The defect formation energy, outward shift of the neighbours and maximum shift of a host atom of 16 point defects in crystals that contain nickel were computed with MACE, using MACE-MPA-0, and are shown in the following table.

| crystal | crystal structure | defect | defect formation energy (eV) | mean outward shift of neighbours (Å) | max. shift of a host atom (Å) |
|---|---|---|---|---|---|
| NiPtSi | I-4m2 | Si-on-Ni antisite, cell of 24 atoms | 1.6 | 0.07 | 0.069 |
| Al2NiRu | P4/mmm | Al-on-Ru antisite, cell of 32 atoms | 1.6 | 0.04 | 0.121 |
| Co3NiSi8 | Cmmm | Co-on-Si antisite (next to 4 Co), cell of 24 atoms | 1.0 | 0.05 | 0.069 |
| MnNi6Se8 | Fm-3m | Se vacancy (5-fold site), cell of 29 atoms | 1.6 | 0.29 | 0.679 |
| Ta3Ni2Si | Fd-3m | Si vacancy, cell of 23 atoms | 3.6 | −0.04 | 0.043 |
| AlNi | CsCl type | Ni vacancy, cell of 31 atoms | 1.1 | −0.05 | 0.050 |
| TaNi5 | F-43m | Ni vacancy (16-fold site), cell of 23 atoms | 1.9 | 0.01 | 0.044 |
| Be4NiSi | F-43m | Be-on-Si antisite, cell of 24 atoms | −0.9 | −0.02 | 0.030 |
| TiCoNiSi6 | P3m1 | Co-on-Si antisite (next to 3 Co, 6 Si and 1 Ti), cell of 36 atoms | 0.5 | −0.05 | 0.136 |
| VNiSi | half-Heusler | Ni vacancy, cell of 23 atoms | 0.9 | −0.17 | 0.356 |
| Ni3PtSi4 | Pm | Pt-on-Ni antisite (site 2 of 3), cell of 32 atoms | −0.2 | 0.07 | 0.117 |
| Mg3Ni20B6 | Fm-3m | Mg-on-Ni antisite (3-fold site), cell of 29 atoms | 0.7 | 0.15 | 0.237 |
| NiPd | C2/m | Pd-on-Ni antisite (next to 5 Ni and 7 Pd), cell of 24 atoms | 0.0 | 0.05 | 0.104 |
| CeNiAs | P6_3/mmc | Ce vacancy, cell of 23 atoms | 3.4 | 0.03 | 0.151 |
| NiPtSi2 | Pm | Pt vacancy (site 3 of 3), cell of 23 atoms | 1.9 | −0.08 | 0.137 |
| Ti2NiMo | Heusler | Ti-on-Ni antisite, cell of 32 atoms | 1.1 | 0.04 | 0.041 |

The highest defect formation energy in the table belongs to the Si vacancy in Ta3Ni2Si, at 3.6 eV. The lowest belongs to the Be-on-Si antisite in Be4NiSi, at −0.9 eV. Sorting the crystals by outward shift of the neighbours does not bring the defect formation energy into any recognisable order.